The elastic constant C13, density and shear modulus of crystals that contain silicon as calculated

The elastic constant C13, density and shear modulus shown in the table for 8 crystals that contain silicon are not measured but computed, using PET-OMAD-S as implemented in UPET 0.3.1.

| crystal | structure | C13 (GPa) | density (g/cm³) | shear modulus (GPa) |
|---|---|---|---|---|
| SiSn | P6_3/mmc | 31.2 | 4.54 | 28.51 |
| Al7Si | P4/mmm | 59.5 | 2.85 | 31.55 |
| BaSi2 | CdI2 type | 33.0 | 4.36 | 33.72 |
| Pd4SiGe | P-6 | 152.3 | 10.17 | 50.58 |
| Si5Ge3PbC3 | P3m1 | 60.1 | 5.01 | 51.73 |
| Ta3SiB2 | P-3m1 | 169.9 | 12.13 | 63.26 |
| VSiC2 | P6_3mc | 121.3 | 3.94 | 99.48 |
| ZrSi5C6 | R3 | 92.3 | 3.76 | 118.59 |

Crystals with a higher elastic constant C13 tend to have a higher shear modulus as well, although this is a tendency rather than a strict rule. A counterexample is provided by Pd4SiGe, whose elastic constant C13 of 152.3 GPa is higher than the 92.3 GPa of ZrSi5C6, while its shear modulus (50.58 GPa) is nevertheless lower than the 118.59 GPa of ZrSi5C6.